For 8 crystals that contain boron, the density and formation energy were calculated at the MACE-MPA-0 level in MACE 0.3.16. The results are tabulated below.

| crystal | density (g/cm³) | formation energy (eV/atom) |
|---|---|---|
| ScAl2BN4 (Pm) | 3.32 | −1.1637 |
| Al2BSbAs2 (Imm2) | 4.30 | −0.1140 |
| AlInB4N6 (Cm) | 4.62 | −0.6027 |
| AlBSb2 (P-4m2) | 4.91 | 0.2231 |
| Co4B3 (C2/c) | 7.68 | −0.2816 |
| Ga2WB2 (Imm2) | 9.13 | 0.2534 |
| Fe2CoPtB4 (Pm) | 9.88 | −0.2072 |
| TaNiB2 (Pnma) | 11.42 | −0.6465 |

The upper end of the density range was 11.42 g/cm³, for TaNiB2. The lower end was 3.32 g/cm³, for ScAl2BN4. No clear relation between the density and the formation energy was found in this table. A mean density of 4.29 g/cm³ was found for the 4 crystals that contain aluminium, compared with 9.53 g/cm³ for the remainder.

The results said nothing about whether all of these crystals could be made. Several were purely hypothetical.